The table lists mean nearest-neighbour distance and elastic constant C11 for 14 crystals of space group P4/mmm, calculated with PET-OMat-S in UPET. Mean atomic masses are fixed by the formulas and need no calculation.

```
crystal     mean atomic mass (u)  mean nearest-neighbour distance (Å)  C11 (GPa)
La2ZnSiO6                   46.7                                 2.01     282.27
Ca2TiCoO6                   28.3                                 2.04     280.79
HfNbN2                      74.9                                 2.24     418.09
Al4Ni3Rh                    48.4                                 2.51     192.20
Ti4Co4NiRu                  58.7                                 2.54     258.59
Nb3Co12W                    73.1                                 2.54     312.87
CoPdRu2                     91.9                                 2.59     383.35
NiPt                       126.9                                 2.64     347.26
Fe5Pd3Rh2                   80.4                                 2.65     242.78
Zn2CrAu                     94.9                                 2.71      89.13
Mg4PbSb2P2                  67.8                                 2.71      73.53
ZnAgPt2                    140.9                                 2.71     249.19
Ti3TaCu2                    75.3                                 2.73     187.21
CaMgSn2                     75.5                                 3.29      59.34
```

- The elastic constant C11 is mostly lower where the mean nearest-neighbour distance is larger.
- Against this tendency, the mean nearest-neighbour distance of CoPdRu2 exceeds that of Ca2TiCoO6 (2.59 Å against 2.04 Å), while its elastic constant C11 is higher: 383.35 GPa against 280.79 GPa.
- Another exception: NiPt has a larger mean nearest-neighbour distance than Al4Ni3Rh (2.64 Å against 2.51 Å) and still a higher elastic constant C11 (347.26 GPa against 192.20 GPa).
- The highest elastic constant C11 belongs to HfNbN2 (418.09 GPa), the lowest to CaMgSn2 (59.34 GPa).

Some of these crystals exist only on paper, and calculations like these do not show which can be made.